## Table of phonon-limited resistivity at 300 K, elastic constant C12 and product of resistivity and mean free path for crystals with the fluorite structure

This table lists phonon-limited resistivity at 300 K, elastic constant C12 and product of resistivity and mean free path for 7 crystals with the fluorite structure. All values were calculated with PBEsol in the unnamed plane-wave code.

| crystal | resistivity from phonons at 300 K (μΩ cm) | C12 (GPa) | resistivity × mean free path (×10⁻¹⁶ Ω m²) |
|---|---|---|---|
| LaH2 | 16 | 54.0 | 16.83 |
| PtSn2 | 12 | 84.0 | 13.97 |
| LuH2 | 12 | 67.2 | 13.74 |
| NiSi2 | 11 | 139.2 | 13.00 |
| ScH2 | 11 | 66.5 | 12.38 |
| IrSn2 | 16 | 101.4 | 11.36 |
| CoSi2 | 9 | 160.8 | 9.20 |

A higher elastic constant C12 tends to go with a smaller product of resistivity and mean free path. PtSn2 and ScH2 run against this tendency. The elastic constant C12 of PtSn2 is higher, at 84.0 GPa against 66.5 GPa. Yet its product of resistivity and mean free path is larger, at 13.97 ×10⁻¹⁶ Ω m² against 12.38 ×10⁻¹⁶ Ω m². The elastic constant C12 ranges from 54.0 GPa for LaH2 to 160.8 GPa for CoSi2.